### Calculated shear modulus and lattice parameter b of crystals of space group P2_1 that contain cobalt

This table collects calculated shear modulus and lattice parameter b for 8 crystals of space group P2_1 that contain cobalt, obtained with SevenNet-l3i5 as implemented in SevenNet 0.13.0.

\begin{tabular}{lrr}
\hline
crystal & shear modulus (GPa) & b (Å) \\
\hline
CoPdGe2 & 22.52 & 4.740 \\
Ga2FeCo & 27.07 & 4.675 \\
FeCoSn2 & 34.85 & 5.039 \\
GaCo2As & 41.22 & 4.686 \\
CoIrSiGe & 45.56 & 4.609 \\
CoNiSiGe & 47.79 & 4.603 \\
CoIrSi2 & 54.16 & 4.634 \\
CoRuSi2 & 68.94 & 4.601 \\
\hline
\end{tabular}

Where the lattice parameter b is larger, the shear modulus is in most cases lower. For FeCoSn2 and CoPdGe2, the tendency is reversed. Although FeCoSn2 has the larger lattice parameter b (5.039 Å against 4.740 Å), its shear modulus of 34.85 GPa is higher than that of CoPdGe2, 22.52 GPa. With almost equal lattice parameter b, 4.609 Å for CoIrSiGe and 4.601 Å for CoRuSi2, the two differ clearly in shear modulus: 45.56 GPa against 68.94 GPa.